# Point defects in crystals that contain arsenic: calculated distance to the site's neighbours and change in volume per atom

The table lists the distance to the site's neighbours and change in volume per atom of 13 point defects in crystals that contain arsenic, calculated with MACE-MPA-0 in MACE.

```
crystal     crystal structure                                                               defect  mean distance to neighbours (Å)  change in volume (%)
LiFeAs                 P4/nmm                                           Sn-doped, cell of 24 atoms                            2.573                  2.83
Cu3AsSe4                I-42m                                           Sb-doped, cell of 32 atoms                            2.631                  1.54
ZrHfAs2                 P-6m2                                                             6.25% Sb                            2.824                  1.45
AlInAs2                 P-4m2                                           Te-doped, cell of 32 atoms                            2.806                  0.98
Ga7Sb3As4                  R3                                           Se-doped, cell of 28 atoms                            2.617                  0.74
Al4AsP3                 P-4m2  Se-doped, +1.5% biaxial strain in the (001) plane, cell of 32 atoms                            2.560                  0.29
Li4Zn4As3P              P-43m                                                             12.5% Ga                            2.569                  0.24
InAs              zinc blende                                                             12.5% Ge                            2.634                  0.09
Ga3AlAs4                 Amm2                                           Ge-doped, cell of 32 atoms                            2.503                 -0.13
Li2NbAsO6                  R3                                            W-doped, cell of 40 atoms                            1.962                 -0.25
Ga2SbAs                   R3m                                                             6.25% Si                            2.554                 -0.26
AlIn4As3P2                R3m                                           Zn-doped, cell of 30 atoms                            2.487                 -1.35
GaAs                 wurtzite                                                             12.5% Fe                            2.402                 -1.50
```

- Crystals with a larger change in volume per atom tend to have a larger distance to the site's neighbours.
- Sn-doped LiFeAs and Te-doped AlInAs2 run counter to this trend. The change in volume per atom is 2.83 % for Sn-doped LiFeAs and 0.98 % for Te-doped AlInAs2, whereas the distance to the site's neighbours is 2.573 Å and 2.806 Å, so that the distance to the site's neighbours of Sn-doped LiFeAs is smaller despite its larger change in volume per atom.
- Among the entries, the largest distance to the site's neighbours belongs to ZrHfAs2 with 6.25% Sb, at 2.824 Å, and the smallest to W-doped Li2NbAsO6, at 1.962 Å.
- A mean distance to the site's neighbours of 2.368 Å is found for the 3 crystals that contain lithium, against 2.602 Å for the rest.